### The electron affinity and band gap of films that contain phosphorus

The following table gives calculated electron affinity and band gap for 8 films that contain phosphorus. The calculations used PBE+D3(BJ) as implemented in GPAW 26.7.0. All structures had been relaxed with PBEsol prior to the calculations reported here.

```
crystal        crystal structure    film  electron affinity (eV)  band gap (eV)
AlP(110)             zinc blende   5.8 Å                     5.2           0.39
GaInP2(11-20)                R3m   6.0 Å                     4.7           0.54
AlIn2P3(010)                Imm2   6.1 Å                     4.5           0.65
BP(10-10)               wurtzite   8.3 Å                     4.4           0.68
GaIn2P3(100)               I-4m2  10.1 Å                     4.2           0.95
GaP(10-10)              wurtzite  10.0 Å                     3.7           1.49
GaAlP2(11-20)               P3m1   3.8 Å                     3.6           2.11
Al2PN(11-20)                 R3m   3.4 Å                     2.9           2.79
```

The band gap is largest for Al2PN(11-20), with 2.79 eV, and smallest for AlP(110), with 0.39 eV. The order of the crystals by band gap is the order by electron affinity turned around, with no entry out of place. The mean band gap is 0.71 eV for the 3 crystals that contain indium and 1.49 eV for all other crystals in the table.